# Computed volume per atom and band gap for crystals that contain magnesium

Using the unnamed code, the volume per atom and band gap were calculated at the r2SCAN+D3(BJ)-ATM level for 11 crystals that contain magnesium, and the values are summarised in the following table.

```
crystal                    volume per atom (Å³)  band gap (eV)
NaMgF3 (cubic perovskite)                 11.64           7.11
MgCO3 (R-3c)                               9.21           5.83
MgGeO3 (R-3)                               9.63           4.92
Mg4Se3S (Pm-3m)                           19.49           2.63
SrMgO2 (P4/mmm)                           13.83           2.62
Mg3ZnSn2O8 (R-3m)                         11.24           1.94
Mg2Zn3CdO6 (P31m)                         12.34           1.75
Mg2Cd2HgSe5 (C2)                          27.54           1.51
Mg2Zn2CdO5 (Imm2)                         12.52           1.34
MgZn2Cd3O6 (P31m)                         13.83           0.77
LaMg (CsCl type)                          30.80           0.00
```

In general, the volume per atom tends to be smaller where the band gap is larger. This tendency is not without exceptions. Mg4Se3S has a larger band gap than Mg2Zn3CdO6 (2.63 eV against 1.75 eV), yet its volume per atom is larger (19.49 Å³ against 12.34 Å³). The mean band gap is 1.34 eV for the 4 crystals that contain cadmium and 3.58 eV for those that do not.